Density of states near the Fermi level and work function in films with (001) faces

The table below lists the density of states near the Fermi level and work function of 10 films with (001) faces, all calculated with vdW-DF in SIESTA. The atomic positions and cell shapes were optimized in advance with another method, PBEsol.

| crystal | crystal structure | film | DOS within 0.2 eV of the Fermi level (states/eV per atom) | work function (eV) |
|---|---|---|---|---|
| Pt2Ir3(001) | – | 10 Å, Pt at the surface | 1.2 | 5.4 |
| Ir(001) | – | 10 Å, Ir at the surface | 1.0 | 5.1 |
| Ni2Pd(001) | C2/c | 4.2 Å | 1.8 | 5.0 |
| Ir3Ru2(001) | – | 10 Å, Ru at the surface | 1.2 | 4.8 |
| CoCuTe4(001) | P2_1/c | 12.7 Å | 0.6 | 4.6 |
| AlMoB(001) | Cmcm | 7.7 Å | 0.5 | 4.2 |
| PdSi(001) | Pmmn | 20.0 Å | 0.2 | 4.0 |
| Co2Ir3(001) | – | 10 Å, Co at the surface | 1.3 | 3.9 |
| NbWMo(001) | – | 10 Å, Mo at the surface | 1.5 | 3.4 |
| TiN(001) | rock salt | 16.8 Å | 0.4 | 2.8 |

Sorting the crystals by density of states near the Fermi level reveals no consistent pattern in their work function. Of all the entries, PdSi(001) shows the lowest density of states near the Fermi level and Ni2Pd(001) the highest, with values of 0.2 states/eV per atom and 1.8 states/eV per atom respectively.